For 9 crystals that contain niobium, we calculated the density of states near the Fermi level, formation energy and density with revPBE, using Quantum ESPRESSO, and the results are collected in the table below. Unlike the other columns, the mean atomic mass comes from the formula rather than from the calculations.

```json
[
  {"crystal": "Nb3AlPtMo3 (R3)", "DOS within 0.2 eV of the Fermi level (states/eV per atom)": 1.2, "formation energy (eV/atom)": -0.26, "mean atomic mass (u)": 99, "density (g/cm³)": 9.86},
  {"crystal": "Nb3AlPtW3 (R3)", "DOS within 0.2 eV of the Fermi level (states/eV per atom)": 1.2, "formation energy (eV/atom)": -0.16, "mean atomic mass (u)": 132, "density (g/cm³)": 13.06},
  {"crystal": "TiNbCu2 (Pmmm)", "DOS within 0.2 eV of the Fermi level (states/eV per atom)": 1.0, "formation energy (eV/atom)": 0.01, "mean atomic mass (u)": 67, "density (g/cm³)": 7.45},
  {"crystal": "Nb3Os (Pm-3n)", "DOS within 0.2 eV of the Fermi level (states/eV per atom)": 0.7, "formation energy (eV/atom)": -0.27, "mean atomic mass (u)": 117, "density (g/cm³)": 11.24},
  {"crystal": "NbWC (P4/nmm)", "DOS within 0.2 eV of the Fermi level (states/eV per atom)": 0.5, "formation energy (eV/atom)": -0.38, "mean atomic mass (u)": 96, "density (g/cm³)": 12.01},
  {"crystal": "NbMoCN (P3m1)", "DOS within 0.2 eV of the Fermi level (states/eV per atom)": 0.3, "formation energy (eV/atom)": -0.37, "mean atomic mass (u)": 54, "density (g/cm³)": 8.21},
  {"crystal": "HfNbC2 (P4/mmm)", "DOS within 0.2 eV of the Fermi level (states/eV per atom)": 0.3, "formation energy (eV/atom)": -0.79, "mean atomic mass (u)": 74, "density (g/cm³)": 10.23},
  {"crystal": "NbWCN (P3m1)", "DOS within 0.2 eV of the Fermi level (states/eV per atom)": 0.3, "formation energy (eV/atom)": -0.33, "mean atomic mass (u)": 76, "density (g/cm³)": 11.53},
  {"crystal": "Ba2TiNbO6 (Fm-3m)", "DOS within 0.2 eV of the Fermi level (states/eV per atom)": 0.2, "formation energy (eV/atom)": -2.82, "mean atomic mass (u)": 51, "density (g/cm³)": 6.16}
]
```

Crystals with a higher formation energy tend to have a higher density of states near the Fermi level as well. Compare NbWCN with NbWC. The formation energy is higher for NbWCN (-0.33 eV/atom against -0.38 eV/atom), but the density of states near the Fermi level of NbWCN is lower (0.3 states/eV per atom against 0.5 states/eV per atom). The mean density of states near the Fermi level is 0.3 states/eV per atom among the 4 crystals that contain carbon and 0.9 states/eV per atom among the rest.

Because revPBE usually overestimates volumes slightly, the densities derived from it are slightly too low.